The band gap and formation energy shown here for 10 crystals that contain caesium were obtained by calculation, with PBEsol as the method and CP2K 2026.2 as the program. Unlike the other columns, the mean atomic mass needs no calculation beyond the chemical formula.

```json
[
  {"crystal": "CsRbCl2", "structure": "P4/mmm", "band gap (eV)": 4.65, "formation energy (eV/atom)": -1.982, "mean atomic mass (u)": 72.32},
  {"crystal": "CsScTeSe", "structure": "Pmm2", "band gap (eV)": 1.33, "formation energy (eV/atom)": -1.151, "mean atomic mass (u)": 96.11},
  {"crystal": "CsTe2Se6", "structure": "R-3m", "band gap (eV)": 0.00, "formation energy (eV/atom)": -0.052, "mean atomic mass (u)": 95.77},
  {"crystal": "Cs2NaCoF6", "structure": "Fm-3m", "band gap (eV)": 0.00, "formation energy (eV/atom)": -2.457, "mean atomic mass (u)": 46.17},
  {"crystal": "CsTiCl3", "structure": "cubic perovskite", "band gap (eV)": 0.00, "formation energy (eV/atom)": -1.741, "mean atomic mass (u)": 57.43},
  {"crystal": "Cs2O", "structure": "Pnnm", "band gap (eV)": 0.91, "formation energy (eV/atom)": -0.964, "mean atomic mass (u)": 93.94},
  {"crystal": "Cs4GaPCl12", "structure": "R-3m", "band gap (eV)": 0.36, "formation energy (eV/atom)": -1.483, "mean atomic mass (u)": 58.76},
  {"crystal": "CsKIBr", "structure": "P4mm", "band gap (eV)": 3.83, "formation energy (eV/atom)": -1.738, "mean atomic mass (u)": 94.70},
  {"crystal": "CsRbAl2Cl6", "structure": "F-43m", "band gap (eV)": 1.67, "formation energy (eV/atom)": -1.574, "mean atomic mass (u)": 48.50},
  {"crystal": "Cs2HfS3", "structure": "P2_1/m", "band gap (eV)": 1.66, "formation energy (eV/atom)": -1.510, "mean atomic mass (u)": 90.08}
]
```

If we set the band gap against the formation energy, no clear pattern emerges for these crystals.